We calculated the mean nearest-neighbour distance and band gap of 13 crystals that contain bismuth with r2SCAN+D3(BJ). The calculations were run in VASP 6.6.1. The results are in the table.

| crystal | mean nearest-neighbour distance (Å) | band gap (eV) |
|---|---|---|
| BiS2 (C2/m) | 2.432 | 1.331 |
| BiSe2 (C2/m) | 2.606 | 0.971 |
| BiSbS3 (Immm) | 2.644 | 0.000 |
| BiIO (P4/nmm) | 2.685 | 1.927 |
| Ca4Bi2O (I4/mmm) | 2.693 | 1.171 |
| In5BiTe9 (Cm) | 2.902 | 0.318 |
| Bi5AsTe5Se4 (P3m1) | 2.960 | 0.266 |
| PdBi2 (I4/mmm) | 2.961 | 0.000 |
| BiSb3Te4Se2 (Cm) | 2.975 | 0.251 |
| Bi5SbTe7Se2 (P3m1) | 3.045 | 0.225 |
| ZnBi2 (P6/mmm) | 3.186 | 0.000 |
| BiI2 (I4/mmm) | 3.366 | 0.000 |
| CsBi2 (cubic Laves) | 3.631 | 0.000 |

In most cases, a larger band gap goes with a smaller mean nearest-neighbour distance. There may be exceptions. Bi5AsTe5Se4 and BiSbS3 go against this trend. The band gap of Bi5AsTe5Se4 is larger (0.266 eV against 0.000 eV). But its mean nearest-neighbour distance is larger (2.960 Å against 2.644 Å).